For 8 crystals of three elements, the band gaps given below were calculated with G0W0@PBE in VASP. All structures were first relaxed with LDA and then used for these calculations. The column of mean atomic mass is fixed by the composition and does not depend on the calculations.

| crystal | structure | band gap (eV) | mean atomic mass (u) |
|---|---|---|---|
| GaInS3 | Cm | 1.90 | 56.14 |
| Si3SnC4 | P-43m | 2.42 | 31.38 |
| In3BN4 | Cm | 0.55 | 51.41 |
| ScAlO3 | R32 | 7.07 | 23.99 |
| ScInN2 | Pmmn | 2.86 | 46.95 |
| AlGaO3 | R-3 | 6.73 | 28.94 |
| NaYF4 | R-3m | 10.57 | 31.31 |
| AlIn3As4 | Cm | 0.99 | 83.89 |

Crystals with a higher mean atomic mass tend to have a smaller band gap. One departure from this trend concerns GaInS3 and In3BN4. Although the mean atomic mass of GaInS3 is higher (56.14 u versus 51.41 u), its band gap is larger (1.90 eV versus 0.55 eV). A mean band gap of 1.57 eV is found for the 4 crystals that contain indium, compared with 6.70 eV for all others. Si3SnC4 and NaYF4 have nearly the same mean atomic mass, 31.38 u and 31.31 u, but clearly different values of band gap, 2.42 eV and 10.57 eV.